Here are 16 films that contain germanium with their density of states near the Fermi level and work function. Every value was computed with PBE, and the runs were done in Quantum ESPRESSO.

```
crystal          crystal structure                     film  DOS within 0.2 eV of the Fermi level (states/eV per atom)  work function (eV)
Si2GeC(11-20)                  R3m                    6.8 Å                                                       0.28                4.48
GeSn(11-20)              NiAs type                    8.2 Å                                                       0.58                4.36
Pd4Si3Ge(100)                    –  11 Å, Ge at the surface                                                       0.47                4.66
TiGe2(100)                    Fddd                    3.8 Å                                                       0.69                4.09
Ge2Sn(10-11)                 P-3m1         10.5 Å, H-capped                                                       0.04                4.18
GaAuGe(111)                      –   7 Å, Ge at the surface                                                       0.50                4.45
Y2AlGe2Sn(100)                C2/m                    5.2 Å                                                       0.39                3.13
NiRuGe2(100)                  P2_1                    9.5 Å                                                       0.56                4.40
ZrSiGe(010)                   Fdd2                   11.4 Å                                                       0.53                3.53
W3Si4Ge2(100)                 C2/m                    8.0 Å                                                       0.65                4.53
CoNi3Si3Ge(100)                  –   8 Å, Ge at the surface                                                       0.44                4.91
W2Si3Ge(010)                     –  12 Å, Ge at the surface                                                       0.56                4.34
TiNi4Si2Ge(001)                  –  12 Å, Ti at the surface                                                       0.67                3.84
Fe2SiGe(001)                  P2_1                   13.8 Å                                                       0.81                4.54
BaScSiGe(010)                    –   8 Å, Ge at the surface                                                       0.95                3.32
CaPd2Ge2(100)               I4/mmm                    4.4 Å                                                       0.67                4.02
```

At the top of the range, the density of states near the Fermi level of BaScSiGe(010) is highest, at 0.95 states/eV per atom. At the bottom sits Ge2Sn(10-11), with 0.04 states/eV per atom. In this table, the work function and the density of states near the Fermi level show no clear relation to each other.

A nearly equal work function, 4.48 eV for Si2GeC(11-20) and 4.53 eV for W3Si4Ge2(100), does not mean a similar density of states near the Fermi level: here it is 0.28 states/eV per atom against 0.65 states/eV per atom. The mean density of states near the Fermi level is 0.34 states/eV per atom among the 3 crystals that contain tin and 0.60 states/eV per atom among the rest.